## A table of densities of states near the Fermi level for crystals of three elements

We calculated the densities of states near the Fermi level of 17 crystals of three elements with PBEsol+D3, using GPAW. The results are shown in the table below. The crystal structures used here were relaxed beforehand with a different method, r2SCAN. The mean atomic mass is not a result of the calculations. It follows directly from the chemical formula.

```
crystal            mean atomic mass (u)  DOS within 0.2 eV of the Fermi level (states/eV per atom)
InB3P4 (P-4m2)                     33.9                                                      0.076
ZnCu2O3 (P-3m1)                    40.1                                                      0.692
Si4SnC (Imm2)                      40.5                                                      0.176
Sr2CuO4 (I4/mmm)                   43.3                                                      0.645
Na6CdSn2 (C2/m)                    54.2                                                      0.146
MgZnCu6 (P4/mmm)                   58.9                                                      0.295
Ga3SbP2 (P3m1)                     65.5                                                      0.031
GaCu6Sb (Pmm2)                     71.6                                                      0.270
Ga2SbP (R3m)                       73.0                                                      0.036
CaCuSb (P6_3/mmc)                  75.1                                                      0.162
Mg2GaTl (F-43m)                    80.7                                                      0.391
BaGa3Cu (I4mm)                     82.0                                                      0.419
BaCu2As2 (I4/mmm)                  82.9                                                      0.471
BaCuGe3 (I4mm)                     83.8                                                      0.228
In2SbP (R3m)                       95.6                                                      0.054
BaCuSn3 (I4mm)                    111.4                                                      0.286
InCuAu2 (Heusler)                 143.1                                                      0.267
```

Of all the crystals in the table, ZnCu2O3 has the highest density of states near the Fermi level, at 0.692 states/eV per atom, and Ga3SbP2 has the lowest density of states near the Fermi level, at 0.031 states/eV per atom. The density of states near the Fermi level and the mean atomic mass show no clear connection in these results.